For 9 films that contain nitrogen, the surface energy and minimum direct gap were calculated with r2SCAN+D4 using the unnamed code, and the table gives the results.

| crystal | crystal structure | film | surface energy (J/m²) | minimum direct gap (eV) |
|---|---|---|---|---|
| Ga5AsP3N(100) | Imm2 | 7.5 Å | 0.95 | 0.8 |
| Sr2NF(001) | Fd-3m | 10.6 Å | 0.60 | 1.1 |
| Ga2PN(11-20) | P3m1 | 7.0 Å | 0.58 | 1.4 |
| Si3N4(0001) | P6_3/m | 4.4 Å | 3.36 | 1.8 |
| Zn2GaNO2(100) | Cmc2_1 | 9.6 Å | 1.14 | 1.9 |
| In3P2N(11-20) | P3m1 | 3.9 Å | 0.58 | 2.0 |
| AlN(11-20) | wurtzite | 4.7 Å | 2.80 | 2.6 |
| Al2BN3(100) | Cmc2_1 | 8.9 Å | 3.12 | 3.2 |
| CsCN(010) | Amm2 | 17.2 Å | 0.19 | 5.1 |

The surface energy does not follow the minimum direct gap in any clear way here. The largest minimum direct gap in the table belongs to CsCN(010), at 5.1 eV, and the smallest to Ga5AsP3N(100), at 0.8 eV.